## Results for change in volume per atom and distance to the site's neighbours of point defects in crystals that contain molybdenum

Below, 11 point defects in crystals that contain molybdenum are listed together with their change in volume per atom and distance to the site's neighbours, which were obtained from PET-OMat-S calculations in UPET.

| crystal | crystal structure | defect | change in volume (%) | mean distance to neighbours (Å) |
|---|---|---|---|---|
| GaMo3 | Pm-3n | Pb-doped, cell of 32 atoms | 1.753 | 2.864 |
| MoGe2 | I4/mmm | Re-doped, cell of 27 atoms | -0.349 | 2.728 |
| TaCo6Mo | P4/mmm | Re-doped, cell of 32 atoms | -0.093 | 2.513 |
| TiMoP2 | Imm2 | S-doped, cell of 36 atoms | -0.066 | 2.486 |
| Mo5Si3 | I4/mcm | C-doped, cell of 32 atoms | -1.779 | 2.473 |
| MoB2 | P6/mmm | 12.5% Nb | 0.802 | 2.428 |
| TaMo2C3 | P-6m2 | 4.17% S | 1.550 | 2.369 |
| WMoN2 | P3m1 | 12.5% In | 2.096 | 2.366 |
| TaWMoN3 | R3 | Nb-doped, +0.75% biaxial strain in the (0001) plane, cell of 24 atoms | 0.127 | 2.243 |
| VMoN2 | P-6m2 | Ta-doped, cell of 36 atoms | 1.398 | 2.149 |
| Ta3Mo3Si2C4 | P-3m1 | 16.7% V | -0.813 | 2.085 |

Across these crystals, the distance to the site's neighbours gives no clear indication of the change in volume per atom. Among the crystals, 3 contain nitrogen. Their mean distance to the site's neighbours is 2.253 Å, against 2.493 Å for the remainder.